The table lists net spin moments per atom for 10 crystals of space group I4/mcm, calculated with PBE in VASP. The column of mean atomic mass needs no calculation, since the formula fixes it.

| crystal | mean atomic mass (u) | net moment per atom (μB) |
|---|---|---|
| FeSn2 | 97.8 | 0.0 |
| Ta4FeGe3 | 124.7 | 0.3 |
| MgMnGe4 | 61.6 | 0.1 |
| LaCo9Ge4 | 68.6 | 0.5 |
| Sc4MnSi3 | 39.9 | 0.2 |
| Nb9Fe2Co2Si | 78.1 | 0.0 |
| LiCoSn4 | 90.1 | 0.0 |
| Cr4MoGe3 | 65.2 | 0.0 |
| BaCo4Cu5Ge4 | 70.1 | 0.4 |
| MnGa4Cd | 74.4 | 0.5 |

In this set, the mean atomic mass does not follow the net spin moment per atom in any clear way.